### Results for crystals that contain germanium: effective electron mass, effective hole mass and band gap

Below are calculated values for 9 crystals that contain germanium. The table gives the effective electron mass, effective hole mass and band gap, computed with TASK in GPAW 26.7.0. These calculations start from structures relaxed with a different method, r2SCAN.

```
crystal              structure  electron mass (mₑ)  hole mass (mₑ)  band gap (eV)
TiGeSn2O8                 Cmm2               1.175             1.4          2.802
Zn2GeSnO6                   R3               0.263             2.8          2.889
SiGe2SnO8                   Pm               0.318             1.5          3.415
CsGeCl3       cubic perovskite               0.189             0.1          1.360
MgHfCdGeO6                  R3               0.395             1.9          4.695
Ge3SnO8                   C2/m               0.264             1.2          2.786
MgGeN2                    R-3m               0.444             0.6          3.856
Cd2SiGeN4                  I-4               0.239             1.1          2.244
Cu4Hg2GeSnS8              Amm2               0.121             0.3          0.512
```

The band gap is largest for MgHfCdGeO6 (4.695 eV) and smallest for Cu4Hg2GeSnS8 (0.512 eV). As a tendency, the effective electron mass is larger in crystals whose band gap is larger. An exception to the trend: SiGe2SnO8 has a larger band gap than TiGeSn2O8 (3.415 eV against 2.802 eV), but a smaller effective electron mass (0.318 mₑ against 1.175 mₑ). With almost equal band gaps (2.802 eV and 2.786 eV), TiGeSn2O8 and Ge3SnO8 still differ clearly in effective electron mass: 1.175 mₑ against 0.264 mₑ. The mean band gap is 3.317 eV for the 5 crystals that contain oxygen, and 1.993 eV for the others.